Calculated values of the mean nearest-neighbour distance, formation energy and density for 6 crystals of space group Cc that contain germanium are summarized below. The calculations used PBEsol as implemented in GPAW.

| crystal | mean nearest-neighbour distance (Å) | formation energy (eV/atom) | density (g/cm³) |
|---|---|---|---|
| SiGeSb2O | 2.084 | −0.3695 | 5.0 |
| SiGeAs2O | 1.988 | −0.5207 | 4.3 |
| SiGeP2O | 1.933 | −0.5851 | 3.2 |
| SiGeN2O | 1.708 | −1.1368 | 3.7 |
| Si3Ge | 2.363 | 0.1327 | 3.5 |
| SiGe | 2.385 | 0.0164 | 3.9 |

The formation energy ranges from −1.1368 eV/atom for SiGeN2O to 0.1327 eV/atom for Si3Ge. As a rule, though not without exceptions, the crystals with the larger mean nearest-neighbour distances also show the higher formation energies. Compared with Si3Ge, SiGe has a larger mean nearest-neighbour distance (2.385 Å versus 2.363 Å) but a formation energy that is lower (0.0164 eV/atom versus 0.1327 eV/atom), contrary to the general tendency. These results do not indicate whether the crystals can all be made. Some of them have so far existed only on paper.